Computed values of layer spacing, interlayer binding energy and mean nearest-neighbour distance: sheets that contain selenium

Listed below are 7 sheets that contain selenium with their layer spacing, interlayer binding energy and mean nearest-neighbour distance, as obtained from PET-OMAD-S+D3(BJ) calculations in UPET 0.3.1.

| crystal | form | layer spacing (Å) | binding energy of the two layers (J/m²) | mean nearest-neighbour distance (Å) |
|---|---|---|---|---|
| ScBiTeSe2 | parallel, Te over a deeper Se | 9.54 | 0.74 | 2.7909 |
| MoSe2 | parallel, Se over Se | 6.80 | 0.58 | 2.5027 |
| ZnSnSe2 | parallel, Se over Zn | 7.59 | 0.54 | 2.5285 |
| GaSe | turned 180°, Se over a hollow | 7.66 | 0.48 | 2.4285 |
| PtSe2 | parallel, Se over Se | 5.90 | 0.47 | 2.4861 |
| Sb2TeSeS | parallel, Te over S | 10.23 | 0.41 | 2.8244 |
| GaInSe2 | turned 180°, Se over Se | 8.59 | 0.33 | 2.5363 |

Where the layer spacing is larger, the mean nearest-neighbour distance is mostly larger as well. Against the trend, GaSe, although its layer spacing (7.66 Å) is larger than that of MoSe2 (6.80 Å), has a mean nearest-neighbour distance of 2.4285 Å, which is smaller than the 2.5027 Å of MoSe2. The largest mean nearest-neighbour distance in the table belongs to Sb2TeSeS (2.8244 Å), the smallest mean nearest-neighbour distance to GaSe (2.4285 Å).